**Band gap and electron affinity of films with (100) faces**

All values in the following table come from PW91 calculations in VASP and give the band gap and electron affinity of 11 films with (100) faces. The geometries were taken from an earlier relaxation with PBE.

```
crystal,crystal structure,film,band gap (eV),electron affinity (eV)
Pb3SeS2(100),C2/m,19.3 Å,0.450,4.086
In3Cu5O4(100),P2,4.5 Å,0.455,3.869
Pb5Te2Se3(100),C2/m,19.4 Å,0.547,4.168
Cs2Se3(100),Cmc2_1,12.2 Å,0.902,3.564
BiSbSe3(100),Pnma,11.6 Å,0.956,4.426
Ga2O3(100),C2/m,12.1 Å,2.002,5.105
MgSiN2(100),Pna2_1,10.6 Å,2.121,2.682
SiGeO4(100),Cmmm,9.2 Å,2.332,5.523
LaTi2TaO8(100),I-4m2,10.6 Å,2.682,4.097
CdSO4(100),Pmn2_1,6.6 Å,2.918,4.802
HfO2(100),Pca2_1,13.2 Å,4.145,2.948
```

No clear trend links the band gap to the electron affinity in the data shown here. The largest band gap in the table belongs to HfO2(100) (4.145 eV), and the smallest to Pb3SeS2(100) (0.450 eV).